Point defects in crystals that contain tin: calculated defect formation energy and maximum gap near the Fermi level

For 9 point defects in crystals that contain tin, the table lists the defect formation energy and maximum gap near the Fermi level as computed with PBEsol. I ran all calculations in Quantum ESPRESSO 7.5.

| crystal | crystal structure | defect | defect formation energy (eV) | max. gap near the Fermi level (eV) |
|---|---|---|---|---|
| HfZn2SnO6 | R3 | O vacancy (3-fold site), cell of 39 atoms | 4.3 | 2.1 |
| SnSiO4 | Cmmm | Si-on-Sn antisite, cell of 24 atoms | −2.7 | 2.0 |
| GeSnO4 | Cmmm | Sn-on-Ge antisite, cell of 24 atoms | 0.1 | 1.3 |
| SiSn3O8 | Cmmm | H interstitial, cell of 25 atoms | 0.9 | 1.3 |
| ZnCdSn2O6 | R3 | Zn-on-Cd antisite, cell of 40 atoms | −0.3 | 1.2 |
| Si7SnC8 | Pm | C vacancy (site 6 of 8), cell of 31 atoms | 3.9 | 0.5 |
| SnPb4Te5 | C2/m | Sn-on-Pb antisite (site 1 of 2), cell of 30 atoms | 0.2 | 0.3 |
| Zr2NiPtSn2 | R3m | Ni-on-Sn antisite (10-fold site), cell of 24 atoms | 3.5 | 0.3 |
| SnPbTeS | R3m | Sn-on-Pb antisite, cell of 28 atoms | 0.2 | 0.3 |

No consistent trend links the defect formation energy to the maximum gap near the Fermi level among these crystals. Defect energies are given for neutral defects, with atoms exchanged with the pure elements.